Computed density and lattice parameter a for a set of crystals of space group I-4m2 that contain antimony

We begin with a table of 10 crystals of space group I-4m2 that contain antimony and their density and lattice parameter a. The values come from calculations with LAK, carried out in VASP. The mean atomic mass follows from the formula alone, so it is not among the calculated results.

| crystal | density (g/cm³) | mean atomic mass (u) | a (Å) |
|---|---|---|---|
| In5Sb3P2 | 5.0 | 100.1 | 4.534 |
| Al5Sb3As2 | 3.9 | 65.0 | 4.281 |
| In5Sb3As2 | 5.3 | 108.9 | 4.601 |
| MnPdSb | 7.3 | 94.4 | 4.513 |
| GeSb2Se4 | 5.4 | 90.3 | 5.805 |
| AlIn2Sb2N | 5.3 | 85.7 | 4.244 |
| In5Sb3N2 | 5.8 | 96.7 | 4.231 |
| MnAuSb | 8.9 | 124.6 | 4.636 |
| AlSb2As3 | 4.5 | 82.5 | 4.146 |
| GeSb2S4 | 4.3 | 63.5 | 5.548 |

- The lattice parameter a of GeSb2Se4, 5.805 Å, is the largest in the table, while that of AlSb2As3, 4.146 Å, is the smallest.
- In this table the mean atomic mass and the lattice parameter a show no clear relation to each other.
- If we take the 3 crystals that contain aluminium, their mean lattice parameter a is 4.224 Å. For the remaining crystals it is 4.838 Å.
- A clear trend appears in In5Sb3N2 4.231 Å, In5Sb3P2 4.534 Å, In5Sb3As2 4.601 Å, where only one element changes down a group: the lattice parameter a increases from each crystal to the next.